Crystals of space group Fm-3m that contain oxygen: elastic constant C12 and lattice parameter a

SevenNet was used to calculate elastic constant C12 and lattice parameter a at the SevenNet-l3i5 level for 9 crystals of space group Fm-3m that contain oxygen, and the table reports the values obtained.

```
crystal    C12 (GPa)  a (Å)
CaAsO3           102  7.824
Ti2GeSnO6        122  7.828
TiMoPb2O6        178  8.049
Ba2HfTiO6         98  8.234
Ba2ScTiO6         93  8.242
Ba2ZnWO6         108  8.257
Sr2CdReO6         86  8.318
Ba2ScHfO6         85  8.421
Ba2ScZrO6         81  8.469
```

A higher elastic constant C12 is mostly accompanied by a smaller lattice parameter a. The tendency does not hold for TiMoPb2O6 compared with CaAsO3. Although the elastic constant C12 of TiMoPb2O6 is higher (178 GPa against 102 GPa), its lattice parameter a, 8.049 Å, is larger than the 7.824 Å of CaAsO3. For Ba2ScTiO6 93 GPa, Ba2ScZrO6 81 GPa, Ba2ScHfO6 85 GPa, which differ only in one element from successive periods of the same group, the elastic constant C12 follows no single trend. The highest elastic constant C12 in the table belongs to TiMoPb2O6 (178 GPa), the lowest to Ba2ScZrO6 (81 GPa).